**The longitudinal speed of sound, volume per atom and shear modulus of crystals that contain oxygen, calculated**

Calculated values of longitudinal speed of sound, volume per atom and shear modulus follow for 8 crystals that contain oxygen. Method: MACE-MPA-0. Program: MACE. Mean atomic mass is taken from the formula rather than calculated.

| crystal | structure | mean atomic mass (u) | longitudinal speed of sound (km/s) | volume per atom (Å³) | shear modulus (GPa) |
|---|---|---|---|---|---|
| Bi2TeO6 | R-3 | 71.28 | 2.414 | 16.4 | 13.8 |
| CaZnO2 | P3m1 | 34.36 | 5.671 | 15.2 | 23.4 |
| NdYO3 | P3m1 | 56.23 | 5.216 | 14.8 | 30.9 |
| BaCuO2 | Pmma | 58.22 | 4.599 | 16.3 | 31.4 |
| Ba3Sn2B6O16 | P-1 | 35.94 | 4.902 | 13.0 | 31.5 |
| LaNbO4 | P2/c | 49.30 | 5.774 | 14.1 | 49.8 |
| YAlO3 | R-3 | 32.78 | 7.466 | 11.6 | 69.5 |
| TaVO4 | P2_1/c | 49.31 | 6.771 | 11.5 | 92.9 |

At the top of the range in shear modulus stands TaVO4, with 92.9 GPa. At the bottom stands Bi2TeO6, with 13.8 GPa. As a rule, though with exceptions, a crystal with a higher shear modulus here has a smaller volume per atom. One exception: BaCuO2 has a higher shear modulus than CaZnO2, 31.4 GPa against 23.4 GPa, but a larger volume per atom, 16.3 Å³ against 15.2 Å³. BaCuO2 and Ba3Sn2B6O16 have nearly the same shear modulus (31.4 GPa and 31.5 GPa) but clearly different volume per atom: 16.3 Å³ against 13.0 Å³.